**Computed values for point defects in crystals that contain silicon: substitution energy, distance to the site's neighbours, density of states near the Fermi level and change in volume per atom**

Each row of the table is one of 15 point defects in crystals that contain silicon. The substitution energy, distance to the site's neighbours, density of states near the Fermi level and change in volume per atom are given for each. The calculations used LDA and were run in CP2K 2026.2.

| crystal | crystal structure | defect | substitution energy (eV) | mean distance to neighbours (Å) | DOS within 0.4 eV of the Fermi level (states/eV per atom) | change in volume (%) |
|---|---|---|---|---|---|---|
| Si4Ge3C | R3m | P-doped, cell of 32 atoms | 0.019 | 1.83 | 0.1 | -0.45 |
| SiC | Cm | B-doped, cell of 30 atoms | -1.966 | 1.89 | 0.1 | 1.18 |
| Si3GeC2 | I-4m2 | P-doped, cell of 30 atoms | -0.819 | 2.22 | 0.1 | -0.29 |
| NiSi2 | I4/mmm | Co-doped, −0.75% biaxial strain in the (001) plane, cell of 24 atoms | -0.732 | 2.28 | 0.2 | -0.82 |
| SiGe3Sn2 | P3m1 | Ga-doped, cell of 24 atoms | -0.131 | 2.41 | 0.1 | -1.95 |
| Si4GeC | P3m1 | Sb-doped, cell of 24 atoms | 0.831 | 2.42 | 0.1 | 2.65 |
| SiP2 | Pa-3 | Ge-doped, cell of 24 atoms | 0.780 | 2.46 | 0.1 | 1.34 |
| Si5Sn | P-3m1 | Al-doped, cell of 36 atoms | 0.378 | 2.49 | 0.1 | 0.32 |
| SiSn2C | P-4m2 | Bi-doped, cell of 32 atoms | 1.284 | 2.51 | 0.1 | 1.32 |
| SiSn | P3m1 | P-doped, cell of 24 atoms | -0.101 | 2.56 | 0.2 | -2.49 |
| Si3Ge2Sn | P3m1 | Sb-doped, cell of 24 atoms | 0.477 | 2.58 | 0.2 | -0.10 |
| NaAlSi | P4/nmm | Ga-doped, cell of 24 atoms | 0.023 | 2.60 | 0.2 | -0.14 |
| SiGeSn2 | P3m1 | As-doped, cell of 32 atoms | 0.098 | 2.66 | 0.2 | 0.82 |
| Si4GeSn3 | P-43m | Bi-doped, cell of 32 atoms | 1.202 | 2.70 | 0.1 | 2.39 |
| SiGe2Pb | P-4m2 | Bi-doped, cell of 32 atoms | 0.889 | 2.78 | 0.2 | 2.40 |

Now compare substitution energy and change in volume per atom. Crystals with a higher substitution energy mostly have a larger change in volume per atom as well. This is a tendency, not a strict rule. The trend does not hold for every pair. Compare P-doped Si4Ge3C with B-doped SiC. The substitution energy of P-doped Si4Ge3C is 0.019 eV, that of B-doped SiC is -1.966 eV. But the change in volume per atom of P-doped Si4Ge3C is smaller, at -0.45 % against 1.18 %. In this set, Bi-doped SiSn2C has the highest substitution energy: 1.284 eV. B-doped SiC lies at the other end, with -1.966 eV. The defect energies refer to exchange of atoms with the pure elements. The defects themselves are neutral.